Listed here are 7 crystals that contain oxygen together with their band gap, density and mean nearest-neighbour distance, as calculated in VASP at the SCAN+rVV10 level.

| crystal | structure | band gap (eV) | density (g/cm³) | mean nearest-neighbour distance (Å) |
|---|---|---|---|---|
| Ba4PbO5 | I4/m | 2.5 | 6.87 | 2.6947 |
| Si2SnO6 | C2 | 4.0 | 3.68 | 1.6507 |
| YVO4 | I4_1/amd | 3.3 | 4.27 | 1.8055 |
| Cu2O | Pn-3m | 0.8 | 6.25 | 1.8348 |
| AlAgO2 | R-3m | 1.8 | 6.38 | 1.9567 |
| NaTaO3 | cubic perovskite | 2.7 | 6.88 | 2.1289 |
| YAgO2 | R-3m | 2.9 | 5.83 | 2.0986 |

The mean nearest-neighbour distance ranges from 1.6507 Å for Si2SnO6 to 2.6947 Å for Ba4PbO5. As a rule, though not always, a higher density comes with a larger mean nearest-neighbour distance.

Cu2O and YAgO2 run against this trend. The density of Cu2O is higher (6.25 g/cm³ versus 5.83 g/cm³), while its mean nearest-neighbour distance is smaller (1.8348 Å versus 2.0986 Å). Ba4PbO5 and NaTaO3 have almost the same density (6.87 g/cm³ and 6.88 g/cm³) but clearly different values of mean nearest-neighbour distance (2.6947 Å and 2.1289 Å).